For 12 crystals of four elements, the table gives the minimum direct gap and formation energy. These are calculated values, obtained with r2SCAN in GPAW.

| crystal | minimum direct gap (eV) | formation energy (eV/atom) |
|---|---|---|
| AlIn5SbAs5 (Pm) | 0.250 | -0.39 |
| Mg2Cd2Te3Se (Fmm2) | 1.906 | -0.88 |
| WSi2GeO8 (P3m1) | 2.731 | -2.20 |
| TaSn2BiO6 (R-3) | 2.509 | -1.80 |
| BeCd4Te3Se2 (Cm) | 1.085 | -0.61 |
| Cs2BaV4O12 (P4/mmm) | 3.081 | -2.67 |
| Sc2AlIn2N5 (C2/m) | 2.040 | -1.03 |
| ZrHf2TiO8 (Cmmm) | 3.041 | -3.61 |
| LiCu2SbS4 (I-42m) | 0.412 | -0.56 |
| AlBPN (P3m1) | 1.701 | -0.58 |
| Zr3TiTe2O6 (Pm) | 0.406 | -2.77 |
| KYHf2O6 (P4/mmm) | 3.969 | -3.43 |

Crystals with a larger minimum direct gap mostly have a lower formation energy, though the trend is not strict. The trend does not hold for Mg2Cd2Te3Se and Zr3TiTe2O6. With 1.906 eV against 0.406 eV, Mg2Cd2Te3Se has the larger minimum direct gap, and still its formation energy, at -0.88 eV/atom, is higher than that of Zr3TiTe2O6, at -2.77 eV/atom. Of all the crystals listed, AlIn5SbAs5 has the highest formation energy (-0.39 eV/atom) and ZrHf2TiO8 the lowest (-3.61 eV/atom). The crystals LiCu2SbS4 and Zr3TiTe2O6 have nearly the same minimum direct gap, 0.412 eV and 0.406 eV, but clearly different values of formation energy, -0.56 eV/atom and -2.77 eV/atom. The 6 crystals that contain oxygen have a mean formation energy of -2.75 eV/atom, and the others one of -0.68 eV/atom.